### Calculated surface energy, work function and density of states near the Fermi level for films with (11-20) faces

GPAW 26.7.0 was used with PBEsol to calculate surface energy, work function and density of states near the Fermi level. The calculations cover 11 films with (11-20) faces. The table below gives the results.

| crystal | crystal structure | film | surface energy (J/m²) | work function (eV) | DOS within 0.2 eV of the Fermi level (states/eV per atom) |
|---|---|---|---|---|---|
| TiN(11-20) | WC type | 5.7 Å | 2.6 | 3.958 | 0.64 |
| ZrHfCN(11-20) | R3m | 8.1 Å | 3.4 | 3.199 | 0.26 |
| FePt(11-20) | R-3m | 5.4 Å | 2.3 | 4.806 | 0.96 |
| In3Au2Sn(11-20) | R3m | 7.0 Å | 0.7 | 4.314 | 0.47 |
| Ca2N(11-20) | R-3m | 5.3 Å | 1.0 | 2.430 | 0.62 |
| AlNi(11-20) | P3m1 | 5.4 Å | 1.8 | 4.393 | 0.85 |
| Ti2C(11-20) | R-3m | 7.6 Å | 3.2 | 3.147 | 1.03 |
| HfTaN2(11-20) | P-6m2 | 9.0 Å | 2.7 | 4.157 | 0.48 |
| TaWC(11-20) | P3m1 | 6.1 Å | 3.8 | 4.076 | 0.73 |
| BaSi2(11-20) | P6/mmm | 12.3 Å | 0.5 | 3.087 | 0.37 |
| NbVN2(11-20) | P-6m2 | 5.7 Å | 2.8 | 3.922 | 0.83 |

No clear tendency links the density of states near the Fermi level to the surface energy in these data. The surface energy is highest for TaWC(11-20) (3.8 J/m²) and lowest for BaSi2(11-20) (0.5 J/m²).